**Density and mean nearest-neighbour distance across crystals of space group Pm**

Here are density and mean nearest-neighbour distance for 15 crystals of space group Pm. None of these are measured. They were calculated with PET-OMat-S in UPET 0.3.1. The mean atomic mass does not depend on the method. It follows from the formula.

<table>
<tr><th>crystal</th><th>density (g/cm³)</th><th>mean nearest-neighbour distance (Å)</th><th>mean atomic mass (u)</th></tr>
<tr><td>Al7GaN8</td><td>3.572</td><td>1.90</td><td>23.17</td></tr>
<tr><td>Na2Li2ScNbN4</td><td>3.459</td><td>2.10</td><td>25.38</td></tr>
<tr><td>Co3Mo3Si2Ge2</td><td>7.824</td><td>2.33</td><td>66.61</td></tr>
<tr><td>CoRuSiGe</td><td>8.004</td><td>2.39</td><td>65.18</td></tr>
<tr><td>GePb3C2</td><td>8.475</td><td>2.40</td><td>119.71</td></tr>
<tr><td>ZrCoPt2Si4</td><td>8.980</td><td>2.40</td><td>81.58</td></tr>
<tr><td>CoPd4PtSi3</td><td>10.034</td><td>2.42</td><td>84.88</td></tr>
<tr><td>Si3Ge12Sn</td><td>4.673</td><td>2.47</td><td>67.16</td></tr>
<tr><td>HfV3Si3Ge</td><td>6.937</td><td>2.48</td><td>61.03</td></tr>
<tr><td>Al2Ga3In5As10</td><td>4.959</td><td>2.54</td><td>79.32</td></tr>
<tr><td>Al3GaSb2As2</td><td>4.218</td><td>2.54</td><td>68.00</td></tr>
<tr><td>Hf3MoSi4</td><td>9.446</td><td>2.56</td><td>92.97</td></tr>
<tr><td>CoNiCuAgSn4</td><td>8.222</td><td>2.60</td><td>95.49</td></tr>
<tr><td>Zn7HgTe7Se</td><td>5.704</td><td>2.65</td><td>101.90</td></tr>
<tr><td>CuAg4PdSn2</td><td>9.659</td><td>2.86</td><td>104.86</td></tr>
</table>

CuAg4PdSn2 has the largest mean nearest-neighbour distance, at 2.86 Å. Al7GaN8 has the smallest, at 1.90 Å. Crystals with a larger mean nearest-neighbour distance mostly have a higher mean atomic mass as well. Al2Ga3In5As10 and GePb3C2 are one exception. The mean nearest-neighbour distance of Al2Ga3In5As10 is larger (2.54 Å against 2.40 Å). But its mean atomic mass is lower (79.32 u against 119.71 u). CoRuSiGe and GePb3C2 have nearly the same mean nearest-neighbour distance: 2.39 Å and 2.40 Å. Their mean atomic mass differs clearly: 65.18 u against 119.71 u.